Below are net spin moment per atom and formation energy for 12 crystals of four elements. All numbers come from our own PBEsol calculations in SIESTA 5.4.2.

| crystal | structure | net moment per atom (μB) | formation energy (eV/atom) |
|---|---|---|---|
| Sr2Mn2ZnPb3 | I4mm | 0.83 | 0.07 |
| Mn2FeNi4Pd | P-4m2 | 1.50 | 0.00 |
| Fe2CoNi2Pt3 | Fmm2 | 1.20 | -0.08 |
| Mn3HgTe2S2 | P3m1 | 1.83 | -0.12 |
| AlFeCoNi | P4mm | 1.12 | -0.28 |
| ScCrInC | P-6m2 | 0.35 | -0.32 |
| MnNiSeS | R3m | 0.00 | -0.36 |
| Li3Fe3PdO8 | R-3m | 0.94 | -1.42 |
| ZrRuPb2O6 | I4/m | 0.20 | -1.84 |
| VCrWO6 | P-42_1m | 0.54 | -2.27 |
| TiNb2VO8 | C2/m | 0.20 | -2.79 |
| Ca3TiCoO6 | R-3c | 0.27 | -2.81 |

We see a general tendency for a higher formation energy to go with a larger net spin moment per atom. Compare Sr2Mn2ZnPb3 with Mn3HgTe2S2: the formation energy of Sr2Mn2ZnPb3 is higher (0.07 eV/atom against -0.12 eV/atom), and still its net spin moment per atom is smaller, at 0.83 μB against 1.83 μB. The formation energy is highest for Sr2Mn2ZnPb3 (0.07 eV/atom) and lowest for Ca3TiCoO6 (-2.81 eV/atom).